## Crystals of space group R3: density, formation energy and mean nearest-neighbour distance

Below are the density, formation energy and mean nearest-neighbour distance of 7 crystals of space group R3. We calculated them with SevenNet-0, using SevenNet 0.13.0. Bear in mind that the mean atomic mass is not a computed value. The formula fixes it.

| crystal | density (g/cm³) | formation energy (eV/atom) | mean atomic mass (u) | mean nearest-neighbour distance (Å) |
|---|---|---|---|---|
| MgTi2GeO6 | 4.24 | −2.5553 | 28.87 | 1.9530 |
| Ga3InO6 | 6.46 | −1.7647 | 42.00 | 1.9709 |
| CsKSnH6O6 | 3.55 | −1.3716 | 26.18 | 1.3148 |
| Zn2CdO3 | 5.82 | −1.2985 | 48.53 | 2.0347 |
| CoNi3Si4 | 6.38 | −0.5097 | 43.42 | 2.3336 |
| Co4Se3S5 | 5.90 | −0.3047 | 52.75 | 2.2906 |
| SiGe4Sn3 | 5.49 | 0.1458 | 84.34 | 2.5535 |

The formation energy ranges from −2.5553 eV/atom for MgTi2GeO6 to 0.1458 eV/atom for SiGe4Sn3. Compare the formation energy with the mean nearest-neighbour distance. In most cases the crystal whose formation energy is higher also has the larger mean nearest-neighbour distance. Compare CsKSnH6O6 and MgTi2GeO6. CsKSnH6O6 has the higher formation energy, −1.3716 eV/atom against −2.5553 eV/atom. But its mean nearest-neighbour distance, 1.3148 Å, is smaller than the 1.9530 Å of MgTi2GeO6. Take the averages. The 4 crystals that contain oxygen come to −1.7475 eV/atom in formation energy, and the rest to −0.2229 eV/atom.